## Density, reflectance at 589 nm and mean nearest-neighbour distance of crystals that contain germanium

This section looks at 13 crystals that contain germanium. For each of them, the density, reflectance at 589 nm and mean nearest-neighbour distance were calculated with r2SCAN, using VASP.

| crystal | structure | density (g/cm³) | reflectance at 589 nm (%) | mean nearest-neighbour distance (Å) |
|---|---|---|---|---|
| TiGeO4 | I-4 | 2.5 | 7 | 1.7520 |
| MgBeGe2P4 | I-4 | 3.2 | 33 | 2.2812 |
| MgBe3Ge4P8 | C2 | 3.3 | 32 | 2.2343 |
| CuGeP2 | I-42d | 4.4 | 14 | 2.2715 |
| Cu2GeS3 | Imm2 | 4.5 | 28 | 2.2461 |
| Cu2GeS3 | Cc | 4.5 | 30 | 2.2460 |
| CdGeP2 | P-4m2 | 4.6 | 30 | 2.4097 |
| ZnCu2GeSe4 | I-42m | 5.5 | 24 | 2.4061 |
| Sr2SiGeO6 | Pmma | 5.9 | 12 | 1.9977 |
| SrGeO3 | cubic perovskite | 6.3 | 13 | 2.0626 |
| ZnGeO3 | R3c | 6.5 | 12 | 1.8968 |
| TiCoGe | P-62m | 7.3 | 56 | 2.4542 |
| MoSiGe | P3_212 | 7.7 | 53 | 2.6015 |

On the whole, the reflectance at 589 nm tends to be higher where the mean nearest-neighbour distance is larger. ZnCu2GeSe4 and MgBe3Ge4P8 go against this tendency. ZnCu2GeSe4 has the larger mean nearest-neighbour distance of the two (2.4061 Å against 2.2343 Å), but its reflectance at 589 nm (24 %) is lower than that of MgBe3Ge4P8 (32 %). Likewise, CuGeP2 does not follow the pattern when it is compared with Cu2GeS3 (Cc). With 2.2715 Å for CuGeP2 and 2.2460 Å for Cu2GeS3 (Cc), CuGeP2 has the larger mean nearest-neighbour distance, but its reflectance at 589 nm is lower (14 % against 30 %).